## Computed maximum atomic spin moments for crystals of space group Aea2

We report here the maximum atomic spin moments of 16 crystals of space group Aea2, as calculated at the r2SCAN level in VASP. Prior to these calculations, all structures were relaxed with PBE+U. Unlike the other columns, the mean atomic mass is obtained from the formula rather than from the calculations.

| crystal | mean atomic mass (u) | max. spin moment of an atom (μB) |
|---|---|---|
| Sr3NbCoO7 | 43.89 | 2.9 |
| MnCu5O4 | 43.67 | 4.3 |
| Sr3VCoO7 | 40.39 | 2.8 |
| Sr3TaCoO7 | 51.23 | 2.9 |
| Ba3TaMnO7 | 63.32 | 3.8 |
| Ba2Tl2NiO6 | 76.19 | 1.5 |
| Li5CoO4 | 15.76 | 2.9 |
| Na2Li3MnO4 | 18.57 | 3.6 |
| Sr3TaMnO7 | 50.90 | 3.7 |
| NbCr2O6 | 32.54 | 2.6 |
| Sr3MnCrO7 | 40.15 | 2.8 |
| Li4NiCuO4 | 21.40 | 1.8 |
| SrCaMnF6 | 32.96 | 4.6 |
| BaSrNiF6 | 44.18 | 1.8 |
| FeCu5O4 | 43.76 | 3.9 |
| FeAg5O4 | 65.92 | 3.9 |

At 4.6 μB, the maximum atomic spin moment of SrCaMnF6 is the largest in the set. The smallest value, 1.5 μB, belongs to Ba2Tl2NiO6. No clear relationship between the mean atomic mass and the maximum atomic spin moment is apparent in this table. Crystals that contain nickel, of which there are 3, show a mean maximum atomic spin moment of 1.7 μB, against 3.4 μB for the rest of the table. BaSrNiF6 and FeCu5O4 are almost indistinguishable in mean atomic mass (44.18 u against 43.76 u), yet their maximum atomic spin moment differs substantially, being 1.8 μB for BaSrNiF6 and 3.9 μB for FeCu5O4.